Density and volume per atom of crystals that contain rubidium

In this exercise we look at 9 crystals that contain rubidium. Their density and volume per atom were calculated with MACE-MPA-0, using MACE, and are listed in the table.

| crystal | structure | density (g/cm³) | volume per atom (Å³) |
|---|---|---|---|
| RbI | CsCl type | 3.91 | 45.1 |
| Rb3BrCl2 | P-6m2 | 2.91 | 38.7 |
| Cs2Rb2CuIrC4 | P3m1 | 4.49 | 27.4 |
| Rb2PtC2 | P-3m1 | 5.00 | 25.9 |
| Rb6PbO5 | I4mm | 4.93 | 22.5 |
| RbClO3 | R3m | 2.82 | 19.9 |
| Rb2KAlF6 | Fm-3m | 3.40 | 17.2 |
| RbMgBO3 | P6_3/mmc | 3.87 | 12.0 |
| RbYCr2O6 | P4/mmm | 5.32 | 11.7 |

- For these crystals, the volume per atom does not follow the density in any clear way.
- Density is the mean atomic mass divided by the volume per atom. With the mass in u and the volume in Å³, multiplying by 1.6605 gives the density in g/cm³.
- The density ranges from 2.82 g/cm³ for RbClO3 to 5.32 g/cm³ for RbYCr2O6.
- The density of RbI (3.91 g/cm³) is close to that of RbMgBO3 (3.87 g/cm³). Their volume per atom, however, differs clearly: 45.1 Å³ for RbI, 12.0 Å³ for RbMgBO3.